### Single layers: electron affinity and ionisation energy

This table lists electron affinity and ionisation energy for 10 single layers. All values were calculated with LDA in CP2K. Geometries were taken from a PBE+D3(BJ) relaxation done beforehand.

<table>
<tr><th>crystal</th><th>electron affinity (eV)</th><th>ionisation energy (eV)</th></tr>
<tr><td>As2S3</td><td>3.469</td><td>5.5</td></tr>
<tr><td>MnBi2Te4</td><td>4.183</td><td>4.9</td></tr>
<tr><td>Sc2Sb2Te3S3</td><td>4.481</td><td>5.3</td></tr>
<tr><td>BiSbTe2S</td><td>4.538</td><td>5.3</td></tr>
<tr><td>Sb2Se3</td><td>4.564</td><td>5.3</td></tr>
<tr><td>CrSiTe3</td><td>4.718</td><td>5.2</td></tr>
<tr><td>CrI3</td><td>4.773</td><td>5.9</td></tr>
<tr><td>ZrBrN</td><td>5.149</td><td>6.7</td></tr>
<tr><td>ZrSe2</td><td>5.404</td><td>5.7</td></tr>
<tr><td>CuSiO3</td><td>6.395</td><td>7.2</td></tr>
</table>

The ionisation energy ranges from 4.9 eV for MnBi2Te4 to 7.2 eV for CuSiO3. Where the ionisation energy is higher, the electron affinity is usually larger too. Compare As2S3 with CrSiTe3. The ionisation energy of As2S3, 5.5 eV, is higher than the 5.2 eV of CrSiTe3. The electron affinity of As2S3, 3.469 eV, is smaller than the 4.718 eV of CrSiTe3. This goes against the tendency. The mean ionisation energy is 5.2 eV for the 4 crystals that contain tellurium. For the remaining crystals it is 6.0 eV.